Calculated maximum shift of a host atom and density of states near the Fermi level for nitrogen interstitials

What follows are calculated maximum shift of a host atom and density of states near the Fermi level for 10 nitrogen interstitials. I did the calculations in VASP at the PBEsol level.

<table>
<tr><th>crystal</th><th>crystal structure</th><th>defect</th><th>max. shift of a host atom (Å)</th><th>DOS within 0.4 eV of the Fermi level (states/eV per atom)</th></tr>
<tr><td>PtRu</td><td>WC type</td><td>N interstitial, cell of 37 atoms</td><td>0.379</td><td>1.257</td></tr>
<tr><td>WN</td><td>wurtzite</td><td>N interstitial, cell of 37 atoms</td><td>1.438</td><td>0.524</td></tr>
<tr><td>PdPtTe2</td><td>P-3m1</td><td>N interstitial, cell of 37 atoms</td><td>0.686</td><td>0.521</td></tr>
<tr><td>TaVC2</td><td>P4/mmm</td><td>N interstitial, cell of 33 atoms</td><td>0.372</td><td>0.437</td></tr>
<tr><td>SrPd2</td><td>cubic Laves</td><td>N interstitial, cell of 25 atoms</td><td>0.316</td><td>0.437</td></tr>
<tr><td>ZrHfTiN3</td><td>P3m1</td><td>N interstitial, +1.5% biaxial strain in the (0001) plane, cell of 25 atoms</td><td>0.655</td><td>0.322</td></tr>
<tr><td>Cu</td><td>hcp</td><td>N interstitial, cell of 37 atoms</td><td>0.119</td><td>0.282</td></tr>
<tr><td>Sc2BC2</td><td>I4/mmm</td><td>N interstitial, −0.75% biaxial strain in the (001) plane, cell of 26 atoms</td><td>0.787</td><td>0.266</td></tr>
<tr><td>NbN</td><td>NiAs type</td><td>N interstitial, cell of 37 atoms</td><td>0.641</td><td>0.208</td></tr>
<tr><td>Ga2PN</td><td>P3m1</td><td>N interstitial, cell of 37 atoms</td><td>0.711</td><td>0.153</td></tr>
</table>

The spread in maximum shift of a host atom is set by the N interstitial in WN, at 1.438 Å, and the N interstitial in Cu, at 0.119 Å. I can't find any clear relation between density of states near the Fermi level and maximum shift of a host atom in this table.